Data brief: elastic constant C44 and lattice parameter c of crystals with the hcp structure

Calculated values of elastic constant C44 and lattice parameter c are given for 12 crystals with the hcp structure. The calculations used MACE-MPA-0 in MACE 0.3.16.

| crystal | C44 (GPa) | c (Å) |
|---|---|---|
| Be | 161 | 3.538 |
| Co | 78 | 4.026 |
| Ni | 69 | 4.060 |
| Cu | 39 | 4.211 |
| Ru | 188 | 4.301 |
| Os | 261 | 4.327 |
| Ag | 23 | 4.815 |
| Zn | 18 | 4.985 |
| Hf | 57 | 5.058 |
| Sc | 29 | 5.108 |
| Mg | 18 | 5.176 |
| Na | 3 | 6.086 |

The lattice parameter c and the elastic constant C44 broadly run in opposite directions: crystals with a larger lattice parameter c generally have a lower elastic constant C44. Os and Co run against this: Os has the larger lattice parameter c (4.327 Å against 4.026 Å), yet its elastic constant C44 is higher, 261 GPa against 78 GPa.

Ru relative to Ni is a further case. Its lattice parameter c is larger (4.301 Å and 4.060 Å respectively), whereas its elastic constant C44 is higher (188 GPa and 69 GPa respectively). Os has the highest elastic constant C44 (261 GPa), while Na has the lowest elastic constant C44 (3 GPa).